Films with (110) faces: calculated density of states near the Fermi level and mean nearest-neighbour distance

For 14 films with (110) faces I computed density of states near the Fermi level and mean nearest-neighbour distance at the PBEsol level in VASP. The table gives the values.

| crystal | crystal structure | film | DOS within 0.2 eV of the Fermi level (states/eV per atom) | mean nearest-neighbour distance (Å) |
|---|---|---|---|---|
| NiPt(110) | – | 8 Å, Pt at the surface | 1.6 | 2.5562 |
| WMo6(110) | C2/m | 4.3 Å | 1.2 | 2.4571 |
| W(110) | bcc | 6.7 Å | 0.9 | 2.6755 |
| Cr2In(110) | I4/mmm | 8.5 Å | 0.8 | 2.3470 |
| Zr3AlSi2(110) | – | 10 Å, Al at the surface | 0.7 | 2.7017 |
| Ti4Co5Si6(110) | – | 9 Å, Ti at the surface | 0.6 | 2.2878 |
| ScS(110) | rock salt | 5.5 Å | 0.6 | 2.5054 |
| MnRh2Ge(110) | Heusler | 8.5 Å | 0.6 | 2.5316 |
| ZrTiSi4(110) | C2/m | 7.0 Å | 0.5 | 2.4708 |
| AlGaNiPd(110) | P4mm | 6.2 Å | 0.5 | 2.4833 |
| Li2GaIr(110) | F-43m | 8.4 Å | 0.4 | 2.5010 |
| InP(110) | – | 8 Å, In at the surface | 0.3 | 2.6138 |
| Al4In2Cu3(110) | – | 12 Å, In at the surface | 0.3 | 2.4837 |
| Au(110) | bcc | 6.9 Å | 0.3 | 2.8031 |

In this table, knowing the density of states near the Fermi level of a crystal tells me little about its mean nearest-neighbour distance.